# Table of volume per atom and shear modulus: crystals that contain antimony

For this table we calculated the volume per atom and shear modulus of 11 crystals that contain antimony, using PBE as implemented in VASP.

| crystal | volume per atom (Å³) | shear modulus (GPa) |
|---|---|---|
| Al3InSb3As (R3m) | 29.9 | 28 |
| ScNiSb (half-Heusler) | 19.1 | 66 |
| Al3GaSbAs2P (Amm2) | 24.4 | 38 |
| V6SnSb (Pm-3) | 15.1 | 61 |
| GaInSbAs (R3m) | 30.1 | 27 |
| LiSn2SbO6 (R3) | 13.0 | 40 |
| SrCuSb (half-Heusler) | 26.4 | 12 |
| Al3GaSb3P (Amm2) | 27.6 | 32 |
| CoSb3 (Im-3) | 23.6 | 58 |
| Al3InSb2AsP (Pmm2) | 27.4 | 31 |
| AlGa3Sb4 (P-4m2) | 30.0 | 28 |

If you sort by shear modulus, ScNiSb comes out on top with 66 GPa, while SrCuSb sits at the bottom with 12 GPa. As a rule of thumb for this set, the higher the shear modulus, the smaller the volume per atom, with some exceptions. One exception is Al3InSb3As. Its shear modulus is higher than that of SrCuSb (28 GPa against 12 GPa), yet its volume per atom is larger (29.9 Å³ against 26.4 Å³). The same happens with ScNiSb and LiSn2SbO6. Although ScNiSb has a higher shear modulus than LiSn2SbO6 (66 GPa versus 40 GPa), its volume per atom of 19.1 Å³ is larger than that of LiSn2SbO6, which is 13.0 Å³.